**Calculated volume per atom and elastic constant C33 of crystals that contain vanadium**

The table lists the volume per atom and elastic constant C33 of 12 crystals that contain vanadium. All values were calculated with SevenNet-0 in SevenNet.

```
crystal               volume per atom (Å³)  C33 (GPa)
VSn3TeS7 (R3m)                      24.226         61
KVS2 (R3m)                          20.840        107
Ba3VGa3Si2O14 (P321)                14.342        152
Hf2V (P-6m2)                        19.537        164
Li2NbVO6 (R3)                       10.520        167
ZrVRuSi2 (I-4m2)                    15.328        270
VSiGe (I4mm)                        13.746        301
V2Ni2N (P4/mmm)                     11.046        325
Ti2VCN2 (P-3m1)                      9.633        412
HfV3N4 (P4/mmm)                      9.528        503
ZrNbV2N4 (P4/mmm)                   10.410        683
VWC2 (P-6m2)                         9.895        746
```

The data show a tendency for the volume per atom and the elastic constant C33 to move in opposite directions. A crystal with a larger volume per atom mostly has a lower elastic constant C33. A counterexample is found in VSiGe and Li2NbVO6. With 13.746 Å³ against 10.520 Å³, VSiGe has the larger volume per atom. With 301 GPa against 167 GPa, its elastic constant C33 is still higher than that of Li2NbVO6.

The tendency also fails for ZrNbV2N4 and Ti2VCN2. Of the two, ZrNbV2N4 has the larger volume per atom, at 10.410 Å³, while Ti2VCN2 has 9.633 Å³. The elastic constant C33 of ZrNbV2N4, at 683 GPa, is higher than that of Ti2VCN2, at 412 GPa. The mean volume per atom is 10.154 Å³ over the 4 crystals that contain nitrogen. Over all other crystals it is 16.054 Å³. Calculations of this kind do not show whether all of these crystals can be made. Some of them exist only on paper.